# A table of densities of states near the Fermi level for crystals of four elements

The table lists the densities of states near the Fermi level of 10 crystals of four elements, calculated with AM05 in SIESTA. The crystal structures had been relaxed with PBEsol before these calculations. The mean atomic mass was not calculated with the method above. It follows from the chemical formula.

| crystal | mean atomic mass (u) | DOS within 0.2 eV of the Fermi level (states/eV per atom) |
|---|---|---|
| HfTaMoSi6 (P2) | 69.3 | 0.28 |
| Ba2HfTiSe6 (P-3m1) | 97.5 | 0.28 |
| ZrHfTiN3 (Imm2) | 59.9 | 0.38 |
| ZrTiNbN3 (Imm2) | 45.7 | 0.39 |
| TiNb2MoN4 (P-3m1) | 48.2 | 0.41 |
| HfTiNb2N4 (Pmm2) | 58.5 | 0.42 |
| ZrTiMoN3 (Imm2) | 46.2 | 0.43 |
| LuNi2B2C (I4/mmm) | 54.3 | 0.49 |
| HfMo2CN2 (I4/mmm) | 68.4 | 0.57 |
| TiCuRuW (P4mm) | 99.1 | 0.69 |

For these crystals, knowing the density of states near the Fermi level says little about the mean atomic mass.